The lattice parameter c and formation energy shown here were obtained from SevenNet-0+D3(BJ) calculations in SevenNet 0.13.0 for 8 crystals of space group I4/m that contain oxygen.

| crystal | c (Å) | formation energy (eV/atom) |
|---|---|---|
| Ba2AgSbO6 | 9.198 | -1.810 |
| Ba2NbBiO6 | 8.722 | -2.545 |
| Sr2NbBiO6 | 8.630 | -2.518 |
| Sr2HfSnO6 | 8.282 | -2.966 |
| Sr2TiPbO6 | 8.273 | -2.525 |
| Sr2ZrTiO6 | 8.152 | -3.306 |
| Sr2HfTiO6 | 8.088 | -3.391 |
| Sr2TiSnO6 | 8.080 | -2.830 |

I found that a larger lattice parameter c usually went together with a higher formation energy. The trend was broken by Sr2ZrTiO6 and Sr2TiSnO6: although the lattice parameter c of Sr2ZrTiO6 (8.152 Å) was larger than that of Sr2TiSnO6 (8.080 Å), its formation energy (-3.306 eV/atom) was lower than that of Sr2TiSnO6 (-2.830 eV/atom). At the top end, the lattice parameter c of Ba2AgSbO6 was 9.198 Å. At the bottom end was Sr2TiSnO6, with a lattice parameter c of 8.080 Å.